**Crystals of space group P4_2/mnm: band gap, density and mean nearest-neighbour distance**

For 20 crystals of space group P4_2/mnm, the band gap, density and mean nearest-neighbour distance were calculated with PBEsol, using VASP, and are listed in the table. The mean atomic mass comes from the formula of each crystal rather than from the calculations.

```
crystal,band gap (eV),mean atomic mass (u),density (g/cm³),mean nearest-neighbour distance (Å)
Nb2MoO6,0.00,42,6.1,2.008
PdF2,0.00,48,6.0,2.082
Li2AgF6,0.00,26,3.9,1.921
Mn2TeO6,0.00,37,5.9,1.926
BiO2,0.00,80,8.7,2.222
WO2,0.00,72,10.9,1.968
ZrNi4As2,0.00,68,8.7,2.396
CuO,0.00,40,5.7,1.898
WSe2,0.00,114,9.0,2.478
HfNb2O6,0.00,51,7.1,2.006
AlSb,0.72,74,4.0,2.659
ZnSb2O6,0.75,45,6.5,2.004
K2Zn6O7,0.80,39,5.0,2.035
Ge,0.86,73,4.7,2.456
MgSb2O6,1.22,40,5.9,2.002
CaC2,1.67,21,2.1,1.660
MnF2,2.06,31,4.0,2.081
NaO,2.24,19,2.1,1.899
ZnS,2.24,49,4.0,2.296
CaTa2O6,2.64,55,7.3,2.018
```

In most cases, a crystal whose mean nearest-neighbour distance is larger also has a higher mean atomic mass. Compare MnF2 with WO2: the mean nearest-neighbour distance is 2.081 Å for MnF2 and 1.968 Å for WO2, so MnF2 has the larger mean nearest-neighbour distance. Its mean atomic mass, however, is lower, 31 u against 72 u. K2Zn6O7 and ZnSb2O6 also run against the tendency: K2Zn6O7 has the larger mean nearest-neighbour distance (2.035 Å against 2.004 Å), yet its mean atomic mass is lower (39 u against 45 u).